## Calculated Debye temperature and effective hole mass of crystals of three elements

Here you will find 8 crystals of three elements, each with its Debye temperature and effective hole mass. None of these values are measured. They come from PBE calculations run in the unnamed plane-wave code.

```
crystal,structure,elastic Debye temperature (K),hole mass (mₑ)
Ge3SnF8,C2,154.2,1.57
ScIn2N3,Cmc2_1,393.7,1.45
Si3SnO8,P2/m,869.4,1.39
Mg4TeSe3,R3m,231.7,0.51
Cu4SO,P-43m,123.3,0.44
Sc3In2N5,R-3m,614.2,0.42
YSc2N3,Cmcm,745.1,0.35
GaIn2P3,Cm,322.9,0.16
```

Sorting by Debye temperature does not put the crystals in any recognisable order of effective hole mass. The effective hole mass ranges from 0.16 mₑ for GaIn2P3 to 1.57 mₑ for Ge3SnF8.